Using PBEsol as implemented in VASP 6.6.1, we computed the volume per atom and density of 10 crystals of space group Pm that contain carbon, and the table shows them side by side.

| crystal | volume per atom (Å³) | density (g/cm³) |
|---|---|---|
| BeSiCO | 9.15 | 2.95 |
| ZrNb3C2N2 | 11.33 | 7.73 |
| Si8GeC7 | 11.38 | 3.48 |
| Al4C2SO | 14.23 | 2.63 |
| ScRh6Te2C2 | 15.02 | 9.47 |
| HfSi3Ge2C2 | 15.91 | 5.64 |
| Ti4Ge3C | 16.55 | 5.29 |
| Si5Ge2C | 17.82 | 3.47 |
| Si5Ge4PbC2 | 18.05 | 5.08 |
| Si6SnC | 18.80 | 3.30 |

In this table, volume per atom and density show no clear relation. To get the density in g/cm³, take the mean atomic mass in u, divide it by the volume per atom in Å³, and multiply the result by 1.6605. A mean density of 3.99 g/cm³ for the 6 crystals that contain silicon stands against 6.28 g/cm³ for all the others.